**Crystals that contain magnesium: calculated elastic constant C12, elastic constant C44, maximum zone-centre phonon frequency without LO shift and mean nearest-neighbour distance**

This memo reports the elastic constant C12, elastic constant C44, maximum zone-centre phonon frequency without LO shift and mean nearest-neighbour distance of 15 crystals that contain magnesium. All values were calculated with WC using SIESTA 5.4.2.

\begin{tabular}{lrrrr}
\hline
crystal & C12 (GPa) & C44 (GPa) & max. phonon at Γ, no LO shift (cm⁻¹) & mean nearest-neighbour distance (Å) \\
\hline
Mg3BN3 (P4/mmm) & 26.4 & 22.78 & 1736.11 & 1.776 \\
MgZn (P4/mmm) & 44.2 & 43.35 & 230.72 & 2.812 \\
Mg3SO2 (P-3m1) & 72.3 & 83.51 & 538.42 & 2.261 \\
MgZr (CsCl type) & 70.7 & 66.44 & 277.18 & 3.024 \\
CaMg2Bi2 (P-3m1) & 26.7 & 27.21 & 230.59 & 3.009 \\
LuMg2 (P6\_3/mmc) & 37.3 & 22.53 & 232.93 & 3.226 \\
MgHgSn2As4 (I-4) & 44.3 & 28.88 & 293.21 & 2.637 \\
MgGeN2 (R3m) & 88.6 & 47.40 & 800.19 & 1.894 \\
MgPd (P4/mmm) & 76.3 & 69.09 & 256.21 & 2.736 \\
Mg2HgTe2Se (P3m1) & 34.3 & 9.61 & 273.25 & 2.726 \\
MgZn2Se3 (I-4m2) & 30.6 & 25.05 & 328.20 & 2.489 \\
MgAuF3 (cubic perovskite) & 61.9 & 30.46 & 546.84 & 2.133 \\
MgHgTe2 (P3m1) & 32.6 & 8.99 & 252.11 & 2.822 \\
MgHgPb2As4 (I-4) & 40.2 & 22.44 & 293.01 & 2.665 \\
MgHgSe2 (P3m1) & 43.8 & 10.45 & 274.93 & 2.624 \\
\hline
\end{tabular}

At 88.6 GPa, the elastic constant C12 of MgGeN2 is the highest in this set. That of Mg3BN3, at 26.4 GPa, is the lowest. As a rule, though not without exceptions, the crystals with the higher elastic constant C44 are also those with the higher elastic constant C12.

The tendency is not followed by CaMg2Bi2 and MgHgSe2. Here CaMg2Bi2 has the higher elastic constant C44, 27.21 GPa compared with 10.45 GPa, while its elastic constant C12 of 26.7 GPa is lower than the value of 43.8 GPa for MgHgSe2. A further exception concerns Mg3BN3 and Mg2HgTe2Se: Mg3BN3 has the higher elastic constant C44 (22.78 GPa against 9.61 GPa), yet its elastic constant C12 (26.4 GPa) is lower than that of Mg2HgTe2Se (34.3 GPa).